For 13 crystals that contain selenium, the minimum direct gaps below were calculated with HSE06 using VASP. Before these calculations, each structure was relaxed with PBEsol. Unlike the other columns, the mean atomic mass comes from the formula alone.

```
crystal,minimum direct gap (eV),mean atomic mass (u)
Zr3HfSe8 (P1),1.3,90
Cd4TeSe2S (Pm),1.4,96
ZnPb4TeSe4 (P3m1),1.5,134
Sn4SeS7 (R3m),1.7,65
Zn2Cd2TeSe3 (Pm),1.8,90
MgCdCu4Si2Se8 (Pm),1.8,67
Cd5SeS4 (I-4m2),2.0,77
Zn5TeSe3S (Imm2),2.2,72
CaMgZn2Sn2Se8 (C2),2.3,76
NbCu3Se4 (P-43m),2.8,75
Zn3SeS2 (P6_3mc),2.9,57
Y2SeO2 (I4/mmm),3.6,58
ZrSeO (P2_13),3.6,62
```

Averaged over the 4 crystals that contain tellurium, the minimum direct gap is 1.7 eV. Over the others it is 2.4 eV. Crystals with a larger minimum direct gap mostly have a lower mean atomic mass. Against this, CaMgZn2Sn2Se8 has a larger minimum direct gap than Sn4SeS7 (2.3 eV against 1.7 eV) but a higher mean atomic mass (76 u against 65 u). Another exception concerns ZnPb4TeSe4, whose minimum direct gap of 1.5 eV is larger than the 1.3 eV of Zr3HfSe8, but whose mean atomic mass of 134 u is higher than the 90 u of Zr3HfSe8.